**Calculated minimum direct gaps of crystals of space group I4/mcm**

We look at the minimum direct gaps of 11 crystals of space group I4/mcm. The numbers are calculated, not measured. The method is r2SCAN, and the program is VASP 6.6.1. The atomic positions and cells had already been relaxed with PBEsol. Mean atomic mass needs no calculation of the crystal. The formula fixes it.

```
crystal  minimum direct gap (eV)  mean atomic mass (u)
KHF2                         8.0                  19.5
NaAlTe2                      1.7                  76.3
LuAlO3                       4.6                  50.0
BaPbO3                       0.2                  78.5
SrHfO3                       4.8                  62.8
CsHF2                        7.4                  43.0
SrTiO3                       2.4                  36.7
NaHF2                        7.9                  15.5
ScInO3                       1.7                  41.6
NaGaTe2                      0.5                  87.0
ScAlO3                       3.2                  24.0
```

The minimum direct gap is largest for KHF2 (8.0 eV). It is smallest for BaPbO3 (0.2 eV). Crystals with a larger minimum direct gap mostly have a lower mean atomic mass. This is a tendency, not a strict rule. SrHfO3 and SrTiO3 do not fit the tendency. SrHfO3 has a larger minimum direct gap (4.8 eV, against 2.4 eV for SrTiO3). Its mean atomic mass is higher all the same (62.8 u, against 36.7 u). We see the same break with CsHF2 and ScAlO3. For CsHF2, the minimum direct gap is 7.4 eV. For ScAlO3, it is 3.2 eV. So CsHF2 has the larger minimum direct gap of the two. Still, its mean atomic mass is higher: 43.0 u for CsHF2 and 24.0 u for ScAlO3. The 3 crystals that contain fluorine have a mean minimum direct gap of 7.8 eV. The others have a mean of 2.4 eV.